## Calculated band gap and formation energy for crystals of four elements

The table below lists the band gap and formation energy of 12 crystals of four elements, calculated with r2SCAN+D3(BJ) in GPAW. The column with the mean atomic mass is derived from the formula, not from the calculated results.

| crystal | structure | band gap (eV) | formation energy (eV/atom) | mean atomic mass (u) |
|---|---|---|---|---|
| GaIn2Sb2As | P3m1 | 0.000 | -0.2514 | 102.97 |
| NbW3Te6Se2 | Pm | 0.000 | -0.3069 | 130.66 |
| GeSnSe3S | Pm | 0.347 | -0.3234 | 76.72 |
| Mo4Te6SeS | Pm | 0.443 | -0.4405 | 105.04 |
| In4TeSe2S | Cm | 0.835 | -0.6201 | 97.11 |
| TiSn2Se2S4 | P3m1 | 0.437 | -0.8354 | 63.50 |
| ZrTi2Sn2Se10 | C2/m | 0.306 | -0.9828 | 80.94 |
| CaMg2PN | P4/mmm | 0.750 | -1.0092 | 26.73 |
| CaMg2AsN | P4/mmm | 0.509 | -1.0405 | 35.52 |
| NbMo3SeS7 | Pm | 0.000 | -1.0849 | 57.01 |
| Ti4Te3Se3S2 | P3m1 | 0.000 | -1.1871 | 72.94 |
| HfTiSe2S2 | Pm | 0.292 | -1.5723 | 74.74 |

On the whole, formation energy increases along with mean atomic mass: where the mean atomic mass is higher, the formation energy is usually higher too. An exception is found for HfTiSe2S2 and CaMg2PN: HfTiSe2S2 has the higher mean atomic mass of the two (74.74 u against 26.73 u), yet its formation energy is lower (-1.5723 eV/atom against -1.0092 eV/atom). Likewise, for In4TeSe2S and GeSnSe3S the mean atomic mass is higher for In4TeSe2S (97.11 u against 76.72 u), while the formation energy of In4TeSe2S is lower (-0.6201 eV/atom against -0.3234 eV/atom). The highest formation energy in the table is found for GaIn2Sb2As (-0.2514 eV/atom), and the lowest formation energy for HfTiSe2S2 (-1.5723 eV/atom).